Crystals of space group Pmmm that contain silver: volume per atom, density and minimum optical phonon frequency

For 9 crystals of space group Pmmm that contain silver, the volume per atom, density and minimum optical phonon frequency were calculated with PET-MAD-S 1.6 using UPET 0.3.1, and the results are collected in the table below. Whereas the other quantities were calculated, the mean atomic mass is fixed by the chemical formula.

```
crystal    volume per atom (Å³)  mean atomic mass (u)  density (g/cm³)  min. optical phonon at Γ (cm⁻¹)
AlCuAgPt                   14.4                 98.37             11.3                             87.0
AgPtW3Mo3                  15.6                142.79             15.2                             93.2
KAgPdBr4                   29.7                 81.86              4.6                             14.1
Nb3AgPtW3                  16.7                141.65             14.1                             52.5
Y2Zn8InAg                  17.8                 76.96              7.2                             55.2
ZnAgPt2                    15.4                140.85             15.2                             72.9
Ag3Pt                      16.8                129.67             12.8                             62.0
BaLaAg10                   22.4                112.91              8.4                             38.9
Ta3AgPtW3                  16.6                174.66             17.5                             58.7
```

On the whole, the minimum optical phonon frequency is lower where the volume per atom is larger. AgPtW3Mo3 departs from this tendency: its volume per atom is larger than that of AlCuAgPt (15.6 Å³ against 14.4 Å³), yet its minimum optical phonon frequency is higher (93.2 cm⁻¹ against 87.0 cm⁻¹).